**Films with (100) faces that contain oxygen: ionisation energy, band gap and electron affinity**

Below are 6 films with (100) faces that contain oxygen with their ionisation energy, band gap and electron affinity. All values were calculated with PW91 using SIESTA 5.4.2. Relaxation of the structures was done first, with PBE.

```
crystal       crystal structure    film  ionisation energy (eV)  band gap (eV)  electron affinity (eV)
HfGeO4(100)                Cmmm  13.2 Å                     7.8          0.922                     6.9
Mg5ZnO6(100)               C2/m   9.0 Å                     4.2          1.687                     2.5
Ga2O3(100)                 C2/m  18.2 Å                     7.1          1.876                     5.2
LaAlO3(100)              I4/mcm  10.8 Å                     6.1          3.734                     2.4
HfO2(100)                Pca2_1   7.9 Å                     6.9          4.016                     2.9
CsClO3(100)              Pmn2_1   9.8 Å                     5.9          5.178                     0.8
```

The highest ionisation energy in the table belongs to HfGeO4(100) (7.8 eV), the lowest to Mg5ZnO6(100) (4.2 eV). As a rule, a higher ionisation energy goes with a larger electron affinity, though not in every case. The tendency fails for LaAlO3(100) and Mg5ZnO6(100). Although LaAlO3(100) has the higher ionisation energy (6.1 eV against 4.2 eV), its electron affinity is smaller (2.4 eV against 2.5 eV).